Volume per atom, elastic constant C11 and longitudinal speed of sound across crystals that contain yttrium

The rows hold 19 crystals that contain yttrium. Their volume per atom, elastic constant C11 and longitudinal speed of sound are calculated values, obtained with PET-MAD-S 1.6 in UPET 0.3.1.

```
crystal             volume per atom (Å³)  C11 (GPa)  longitudinal speed of sound (km/s)
YGa4N5 (R-3m)                     10.387        414                                 7.3
Y2ScAlN4 (R3m)                    12.213        312                                 7.8
YSc2N3 (P-3m1)                    12.393        357                                 8.6
YAl2GaN4 (P-42m)                  12.413        230                                 7.7
YSc2InN4 (P4mm)                   12.581        354                                 7.5
YInN2 (P4/nmm)                    13.694        287                                 6.5
Ba2YTaO6 (Fm-3m)                  15.120        288                                 6.0
YIn5N6 (P31m)                     16.018        203                                 5.5
YAgGe (P-62m)                     20.657        140                                 4.5
YGa2 (P6/mmm)                     20.686        165                                 4.7
Y3AlCdS7 (P6_3)                   21.304         98                                 5.0
Y6ZnGaC2 (Fm-3m)                  22.971        175                                 5.7
Y6GaInC2 (Fm-3m)                  23.239        179                                 5.7
LaYMgOs (F-43m)                   23.494         97                                 3.4
Y5Si3Ge (P6_3/mcm)                23.746        136                                 5.0
BaYSe2F (P4/mmm)                  27.360        122                                 4.5
RbYS2 (R-3m)                      27.438         92                                 4.7
YSb (rock salt)                   29.817        142                                 4.3
Y4P2Se3 (P-43m)                   32.014         78                                 3.8
```

The highest longitudinal speed of sound belongs to YSc2N3 (8.6 km/s), and the lowest longitudinal speed of sound to LaYMgOs (3.4 km/s). Sort the rows by longitudinal speed of sound, and the elastic constant C11 mostly rises along with it. One exception is Y3AlCdS7. Its longitudinal speed of sound is higher than that of YSb, 5.0 km/s against 4.3 km/s. Yet its elastic constant C11 is lower, 98 GPa against 142 GPa. A further exception: Y2ScAlN4 has a higher longitudinal speed of sound than YGa4N5 (7.8 km/s vs. 7.3 km/s), but its elastic constant C11 is lower (312 GPa vs. 414 GPa).